### Calculated surface energy and mean nearest-neighbour distance for films that contain nickel

We consider 9 films that contain nickel. Their surface energy and mean nearest-neighbour distance were calculated with MACE 0.3.16 at the MACE-MPA-0 level and are listed below.

| crystal | crystal structure | film | surface energy (J/m²) | mean nearest-neighbour distance (Å) |
|---|---|---|---|---|
| NiIrGe2(100) | Pmn2_1 | 5.4 Å | 1.42 | 2.40 |
| HfCoNiSi2(100) | I-4m2 | 5.6 Å | 2.20 | 2.35 |
| MnCoNi2(110) | F-43m | 4.0 Å | 1.60 | 2.37 |
| Fe2Ni(0001) | CdI2 type | 9.7 Å | 2.58 | 2.38 |
| Zn2GaNi3(110) | P4/mmm | 3.9 Å | 1.36 | 2.47 |
| Ni3CuSn2(001) | Immm | 12.8 Å | 0.83 | 2.56 |
| Mn2CoNiP2(100) | Pmn2_1 | 5.1 Å | 1.85 | 2.26 |
| CeNi2Ge2(100) | I4/mmm | 6.1 Å | 1.31 | 2.47 |
| Ni2Pd(100) | Immm | 5.2 Å | 1.96 | 2.45 |

Of the crystals listed, Fe2Ni(0001) has the highest surface energy, 2.58 J/m², and Ni3CuSn2(001) the lowest, 0.83 J/m². As the mean nearest-neighbour distance increases, the surface energy mostly decreases.

An exception is Fe2Ni(0001). Its mean nearest-neighbour distance of 2.38 Å exceeds the 2.26 Å of Mn2CoNiP2(100), but its surface energy, 2.58 J/m², is higher than that of Mn2CoNiP2(100), 1.85 J/m². MnCoNi2(110) and Fe2Ni(0001) have nearly the same mean nearest-neighbour distance (2.37 Å and 2.38 Å) but clearly different surface energies: 1.60 J/m² and 2.58 J/m².